## Minimum optical phonon frequency, maximum zone-centre phonon frequency without LO shift, density of states near the Fermi level and formation energy of crystals that contain indium from calculation

Calculations with LDA in the unnamed plane-wave code supplied the minimum optical phonon frequency, maximum zone-centre phonon frequency without LO shift, density of states near the Fermi level and formation energy shown here for 9 crystals that contain indium.

| crystal | min. optical phonon at Γ (cm⁻¹) | max. phonon at Γ, no LO shift (cm⁻¹) | DOS within 0.2 eV of the Fermi level (states/eV per atom) | formation energy (eV/atom) |
|---|---|---|---|---|
| InBN2 (P-3m1) | −600 | 1514.0 | 0.26 | 0.28 |
| InNi4Sn2Sb (I4/mmm) | −128 | 213.2 | 0.61 | 0.07 |
| InCo4Sn2Sb (I4/mmm) | −123 | 245.1 | 0.78 | 0.31 |
| InB3Sb4 (R3m) | 14 | 603.3 | 0.30 | 0.40 |
| GaIn3P4 (I-43m) | 31 | 308.9 | 0.37 | 0.14 |
| TiInO3 (R3c) | 36 | 690.4 | 0.54 | −2.48 |
| In2SiS (R3m) | 42 | 335.2 | 0.19 | −0.11 |
| InNiCuPd (Pmmm) | 112 | 241.6 | 0.29 | −0.23 |
| Ti3InN4 (Pm-3m) | 139 | 646.0 | 0.45 | −1.35 |

At 0.40 eV/atom, the formation energy of InB3Sb4 is the highest listed. TiInO3 sits at the other end with −2.48 eV/atom. Across the table, formation energy mostly falls as minimum optical phonon frequency increases, so a higher minimum optical phonon frequency tends to mean a lower formation energy. Consider InB3Sb4 and InBN2. Although the minimum optical phonon frequency of InB3Sb4 is higher (14 cm⁻¹ against −600 cm⁻¹), its formation energy is higher: 0.40 eV/atom against 0.28 eV/atom. Splitting the table, the 3 crystals that contain antimony average 0.26 eV/atom in formation energy, while the others average −0.62 eV/atom. A negative phonon frequency in the table represents an imaginary frequency. This shows that the structure is not stable in its present form.